For 6 crystals of space group P4/mmm that contain fluorine, the lattice parameter a and band gap were calculated with AM05. The calculations were run in SIESTA, and the results are collected in the table. No calculation is needed for the mean atomic mass, which is given by the formula.

| crystal | mean atomic mass (u) | a (Å) | band gap (eV) |
|---|---|---|---|
| TiSF2 | 29 | 3.9013 | 0.2 |
| K2FeCuF6 | 31 | 4.0424 | 0.0 |
| HfSF2 | 62 | 4.1261 | 1.4 |
| ZrSF2 | 40 | 4.1791 | 1.1 |
| CsBr2F | 78 | 4.3043 | 1.6 |
| CsPbIF2 | 101 | 5.0097 | 2.0 |

A tendency can be seen for the band gap to be larger in crystals whose mean atomic mass is higher. K2FeCuF6 and TiSF2 go against this. Although the mean atomic mass of K2FeCuF6 (31 u) is higher than that of TiSF2 (29 u), a smaller band gap is obtained for K2FeCuF6: 0.0 eV against 0.2 eV. The largest band gap in the table is found for CsPbIF2 (2.0 eV), the smallest for K2FeCuF6 (0.0 eV).